For 12 crystals that contain gallium, the density and mean nearest-neighbour distance given below were calculated with PET-OMAD-S using UPET. Mean atomic masses in the table follow from the formulas and are not outputs of the calculations.

| crystal | density (g/cm³) | mean atomic mass (u) | mean nearest-neighbour distance (Å) |
|---|---|---|---|
| Ga3Ni2Ru (P-3m1) | 9.512 | 71 | 2.499 |
| ScGaPd2 (Heusler) | 8.731 | 82 | 2.725 |
| YGaInN3 (Imm2) | 7.162 | 53 | 2.206 |
| Sc3Ga2InN6 (C2/c) | 6.036 | 39 | 2.164 |
| ScAlGaInSe6 (R3) | 5.360 | 73 | 2.581 |
| ScAlGa4N6 (P3m1) | 5.151 | 36 | 1.947 |
| GaIn3P4 (R3m) | 4.637 | 67 | 2.472 |
| Al3Ga2BN6 (P31m) | 4.429 | 26 | 1.771 |
| Sc3GaN4 (P6_3mc) | 4.284 | 33 | 2.029 |
| LiGaO2 (R3m) | 4.174 | 27 | 1.837 |
| GaAl3N4 (P-43m) | 4.005 | 26 | 1.903 |
| AlGa2InP4 (P222) | 3.922 | 51 | 2.386 |

Among the crystals listed, ScGaPd2 has the largest mean nearest-neighbour distance, at 2.725 Å, and Al3Ga2BN6 the smallest mean nearest-neighbour distance, at 1.771 Å. In most pairs of crystals, the one whose mean nearest-neighbour distance is larger also has the higher mean atomic mass. Sc3GaN4 has a larger mean nearest-neighbour distance than ScAlGa4N6 (2.029 Å against 1.947 Å), yet its mean atomic mass is lower, at 33 u against 36 u.